## Sheets that contain tellurium: mean nearest-neighbour distance and layer spacing

Below are calculated values of mean nearest-neighbour distance and layer spacing for 16 sheets that contain tellurium. The calculations used rev-vdW-DF2 in CP2K 2026.2.

```
crystal,form,mean nearest-neighbour distance (Å),layer spacing (Å)
BiSbTe3,2 layers,3.11,10.37
GeBi2Te4,2 layers,3.07,14.25
GeBiSbTe4,2 layers,3.06,13.91
Bi2TeSe2,2 layers,2.99,9.80
ScGeBiTe4,2 layers,2.99,13.97
AlCuSb4Te8,2 layers,2.92,13.52
GeSb2Te2Se2,2 layers,2.91,13.63
ScSbTeSe2,2 layers,2.83,9.90
SnTeS,3 layers,2.79,6.19
In2TeSe,3 layers,2.78,8.67
WTe2,"turned 180°, Te over W",2.76,7.17
MoTe2,3 layers,2.75,7.13
PtTe,2 layers,2.66,6.85
WMoTe3S,2 layers,2.59,7.12
W2Te3S,2 layers,2.58,7.20
ReTeS,2 layers,2.52,6.67
```

In this table, the layer spacing tends to be larger where the mean nearest-neighbour distance is larger. Compare SnTeS with W2Te3S. The mean nearest-neighbour distance of SnTeS is larger, at 2.79 Å versus 2.58 Å. Its layer spacing, at 6.19 Å versus 7.20 Å, is smaller all the same. Averaged over the 4 crystals that contain germanium, the layer spacing is 13.94 Å. Averaged over all others, it is 8.38 Å.